Films with (100) faces: mean nearest-neighbour distance and surface energy

Each of the 12 films with (100) faces below appears with its mean nearest-neighbour distance and surface energy. The values come from calculations with SevenNet-l3i5 in SevenNet.

| crystal | crystal structure | film | mean nearest-neighbour distance (Å) | surface energy (J/m²) |
|---|---|---|---|---|
| GaPO4(100) | I-4 | 7.4 Å | 1.60 | 0.86 |
| RhO2(100) | rutile | 6.7 Å | 1.94 | 1.48 |
| TaNO(100) | C2/m | 18.7 Å | 1.95 | 0.95 |
| Si3GeC2(100) | Imm2 | 7.8 Å | 1.96 | 1.08 |
| TaVN2(100) | Imm2 | 8.5 Å | 2.06 | 2.52 |
| CaPbO2(100) | Pmma | 9.8 Å | 2.30 | 0.26 |
| Zn3Te2S(100) | I-4m2 | 6.3 Å | 2.47 | 0.26 |
| TaNi3(100) | Pmmn | 8.5 Å | 2.51 | 1.60 |
| CrWSi4(100) | C2/m | 11.5 Å | 2.54 | 1.50 |
| ZrTiSi2(100) | Pmn2_1 | 7.4 Å | 2.54 | 1.81 |
| ThSeO(100) | P4/nmm | 8.0 Å | 2.55 | 0.88 |
| Sn(100) | I4_1/amd | 8.9 Å | 3.15 | 0.25 |

Knowing the surface energy of a crystal here tells little about its mean nearest-neighbour distance. The 3 crystals that contain tantalum have a mean surface energy of 1.69 J/m², the others one of 0.93 J/m². At the top of the range in surface energy stands TaVN2(100) with 2.52 J/m². At the bottom stands Sn(100) with 0.25 J/m².